Crystals that contain calcium: maximum zone-centre phonon frequency without LO shift, minimum optical phonon frequency and volume per atom

Here we have 8 crystals that contain calcium. For each one, the maximum zone-centre phonon frequency without LO shift, minimum optical phonon frequency and volume per atom were calculated with PBEsol in VASP.

\begin{tabular}{lrrrr}
\hline
crystal & structure & max. phonon at Γ, no LO shift (cm⁻¹) & min. optical phonon at Γ (cm⁻¹) & volume per atom (Å³) \\
\hline
Ca2ScTaO6 & P4/mmm & 827.85 & -135 & 12.8 \\
Na2CaOF2 & P4/mmm & 398.87 & 107 & 16.4 \\
CaPbF6 & Fm-3m & 564.04 & -39 & 20.0 \\
Rb2CaH4 & I4/mmm & 1176.85 & 59 & 20.5 \\
CaLa2S4 & I-42d & 287.08 & 92 & 22.4 \\
Ca3TlN & Pm-3m & 282.71 & 89 & 23.2 \\
CaCl2 & Pbcn & 252.51 & 43 & 27.0 \\
BaCa3O & Pm-3m & 215.43 & -175 & 29.2 \\
\hline
\end{tabular}

Put the maximum zone-centre phonon frequency without LO shift next to the volume per atom. Where the maximum zone-centre phonon frequency without LO shift is higher, the volume per atom is mostly smaller. Rb2CaH4 and Na2CaOF2 break the pattern. The maximum zone-centre phonon frequency without LO shift of Rb2CaH4 is higher: 1176.85 cm⁻¹ against 398.87 cm⁻¹. But its volume per atom is larger: 20.5 Å³ against 16.4 Å³. BaCa3O has the largest volume per atom here, 29.2 Å³. Ca2ScTaO6 has the smallest, 12.8 Å³. Here is how to read a minus sign in this table. It marks an imaginary phonon frequency. An imaginary frequency means the structure is not stable in this form.